**Results for crystals of 5 elements: density and minimum optical phonon frequency**

For 11 crystals of 5 elements we calculated the density and minimum optical phonon frequency with PET-OMat-S in UPET 0.3.1, and the results are in the table below.

| crystal | structure | density (g/cm³) | min. optical phonon at Γ (cm⁻¹) |
|---|---|---|---|
| Cs2ScInBrCl5 | I4mm | 3.184 | -36.64 |
| CaCdCu4Sn2S8 | P-42m | 4.211 | 43.05 |
| AlGaIn2AsP3 | Cm | 4.252 | 48.66 |
| Ca2MgHgI2N2 | Cmm2 | 4.521 | 47.56 |
| LiCdAgSiSe4 | I-4 | 4.656 | 39.65 |
| MgAg2HgAs2S6 | P1 | 4.679 | 27.50 |
| YMgGaSnN4 | Pm | 5.076 | 100.34 |
| Al2GaTlBAs5 | R3m | 5.125 | 26.29 |
| FeGe3Te2SeS | Pm | 5.234 | 15.14 |
| CaLaTlMoO6 | F-43m | 6.582 | -234.54 |
| Zr2Ni2IrRuSi4 | C222 | 7.950 | 81.57 |

Of all crystals in the table, Zr2Ni2IrRuSi4 has the highest density (7.950 g/cm³) and Cs2ScInBrCl5 the lowest density (3.184 g/cm³). Sorting by minimum optical phonon frequency does not bring the density into any recognisable order. Where a phonon frequency in the table is negative, read it as imaginary. It tells us the structure isn't stable in this form.